# Calculated layer spacing and mean nearest-neighbour distance of sheets that contain fluorine

The table lists the layer spacing and mean nearest-neighbour distance of 10 sheets that contain fluorine, calculated with rev-vdW-DF2 in VASP.

```
crystal,form,layer spacing (Å),mean nearest-neighbour distance (Å)
Cr2Cl3F3,2 layers,5.208,2.10
SrBiS2F,2 layers,13.982,2.57
TlF,2 layers,6.216,2.47
PtAsF,2 layers,4.997,2.36
CaSnI2F2,2 layers,9.090,2.71
SnPbNF,2 layers,5.145,2.27
Ni2As3P2F3,2 layers,6.675,2.00
BaSnF4,2 layers,11.014,2.35
SnF4,3 layers,3.982,1.97
WO2F2,2 layers,4.396,1.82
```

SrBiS2F shows the largest layer spacing, 13.982 Å, while SnF4 shows the smallest layer spacing, 3.982 Å. The layer spacing and the mean nearest-neighbour distance generally rise together across the table. Ni2As3P2F3 and PtAsF run against this tendency: Ni2As3P2F3 has the larger layer spacing (6.675 Å against 4.997 Å), yet its mean nearest-neighbour distance is smaller (2.00 Å against 2.36 Å).